Below are the surface energy, work function and mean nearest-neighbour distance of 14 films that contain silver. All values come from PBEsol calculations run in the unnamed plane-wave code.

```
crystal            crystal structure    film  surface energy (J/m²)  work function (eV)  mean nearest-neighbour distance (Å)
Ti4Al5Ag(110)                 P4/mmm   4.0 Å                    1.7                 3.9                                2.667
Al3Cu3Ag(11-20)                  R3m   6.9 Å                    1.3                 4.3                                2.542
CoAgO2(11-20)               P6_3/mmc   4.3 Å                    1.6                 4.6                                1.880
Zr2Ag(001)                    I4/mmm  17.9 Å                    2.4                 3.8                                2.968
AlCoAg(100)                     I4mm   4.3 Å                    2.0                 4.1                                2.442
SrNiAgAs2(100)                 I-4m2   6.4 Å                    0.9                 3.9                                2.581
BaAgBi(11-20)               P6_3/mmc   7.4 Å                    0.7                 3.6                                3.004
In2Ag(100)                    I4/mcm  13.6 Å                    0.8                 4.1                                2.867
AgMo(010)                     P2_1/m   8.2 Å                    2.0                 4.6                                2.505
Li4Ag2PbBi(11-20)                R3m  11.8 Å                    0.6                 4.0                                2.757
AgPd3(100)                    I4/mmm   3.9 Å                    1.7                 5.1                                2.679
Al5Cu4Ag(010)                     Cm   4.1 Å                    1.3                 4.6                                2.499
Rb2AgPdF6(100)                I4/mmm   9.2 Å                    0.4                 5.3                                2.185
CoAgSn2(100)                  Pmn2_1   5.8 Å                    1.0                 4.3                                2.509
```

- For mean nearest-neighbour distance, the range runs from 1.880 Å for CoAgO2(11-20) up to 3.004 Å for BaAgBi(11-20).
- In general, the mean nearest-neighbour distance is smaller where the work function is larger, with some exceptions.
- The trend does not hold for AgPd3(100) and AlCoAg(100). Although AgPd3(100) has the larger work function (5.1 eV against 4.1 eV), its mean nearest-neighbour distance is larger: 2.679 Å against 2.442 Å.